For 15 point defects in crystals that contain selenium we have calculated the substitution energy and distance to the site's neighbours with PET-OMat-S+D3(BJ), using UPET 0.3.1, and the results are collected in the following table.

| crystal | crystal structure | defect | substitution energy (eV) | mean distance to neighbours (Å) |
|---|---|---|---|---|
| WMo3Se8 | Pmm2 | Bi-doped, cell of 24 atoms | 4.8 | 2.7988 |
| InCuSe2 | I-42d | Sb-doped, cell of 32 atoms | 2.3 | 2.8168 |
| CdSe | zinc blende | As-doped, cell of 32 atoms | 1.8 | 2.5647 |
| W4SeS7 | P3m1 | As-doped, cell of 36 atoms | 1.8 | 2.5631 |
| WMoSe2S2 | P3m1 | Bi-doped, cell of 36 atoms | 1.8 | 2.8544 |
| SbSeBr | Pnma | Te-doped, cell of 24 atoms | 1.7 | 2.9878 |
| WMoSeS3 | P3m1 | Bi-doped, cell of 36 atoms | 1.6 | 2.8766 |
| ZrSnSe2S2 | Pm | As-doped, cell of 24 atoms | 1.6 | 2.7633 |
| GaIn3Se4 | P3m1 | Hg-doped, cell of 32 atoms | 0.8 | 2.7261 |
| Zn3SeS2 | P3m1 | Cd-doped, cell of 36 atoms | 0.5 | 2.5583 |
| Cu2ZnSnSe4 | I-42m | Te-doped, cell of 40 atoms | 0.5 | 2.6100 |
| GaIn3Se3S | P3m1 | I-doped, cell of 32 atoms | 0.5 | 2.9433 |
| ZrSeS | P3m1 | I-doped, cell of 27 atoms | -0.2 | 2.9606 |
| InCdAgSe3 | Cm | Na-doped, cell of 36 atoms | -0.3 | 2.7393 |
| ZrHfSe4 | P-3m1 | S-doped, cell of 36 atoms | -0.5 | 2.5409 |

The distance to the site's neighbours is largest for Te-doped SbSeBr, where it reaches 2.9878 Å, and smallest for S-doped ZrHfSe4, where it comes to 2.5409 Å. In this table, the substitution energy and the distance to the site's neighbours show no clear relation to each other. The energies listed are those of neutral defects, where atoms are exchanged with the pure elements.